This record gives calculated formation energy, density and volume per atom for 11 crystals of space group P2_1. The calculations were run in VASP with PBEsol. The mean atomic mass was not a result of the calculations. It followed from the chemical formula. No conclusion was drawn on whether all listed crystals could be made, since calculations of this kind did not address that, and some were hypothetical.

| crystal | formation energy (eV/atom) | density (g/cm³) | mean atomic mass (u) | volume per atom (Å³) |
|---|---|---|---|---|
| Pd2TeSe3 | -0.301 | 7.8 | 96.2 | 20.42 |
| Pt2Bi3P | -0.246 | 12.8 | 174.7 | 22.71 |
| SiGeSn2O8 | -1.966 | 6.2 | 38.8 | 10.34 |
| SiGe5 | 0.119 | 5.4 | 65.2 | 19.93 |
| HfSnS4 | -0.880 | 5.6 | 70.9 | 21.18 |
| CoReGe2 | -0.072 | 12.0 | 97.6 | 13.51 |
| ZnTeH4N2 | -0.272 | 3.7 | 28.1 | 12.76 |
| Pt2Bi3As | -0.258 | 12.9 | 182.0 | 23.40 |
| NiMoSi2 | -0.453 | 6.8 | 52.7 | 12.82 |
| TiGeN2O | -1.260 | 3.6 | 32.9 | 15.37 |
| Pt2Bi3Sb | -0.300 | 12.8 | 189.8 | 24.59 |

A larger volume per atom mostly went together with a higher mean atomic mass. Against the tendency, SiGe5 shows a larger volume per atom than CoReGe2 (19.93 Å³ vs. 13.51 Å³), while its mean atomic mass is lower (65.2 u vs. 97.6 u). Of all entries, Pt2Bi3Sb had the largest volume per atom (24.59 Å³) and SiGeSn2O8 the smallest (10.34 Å³).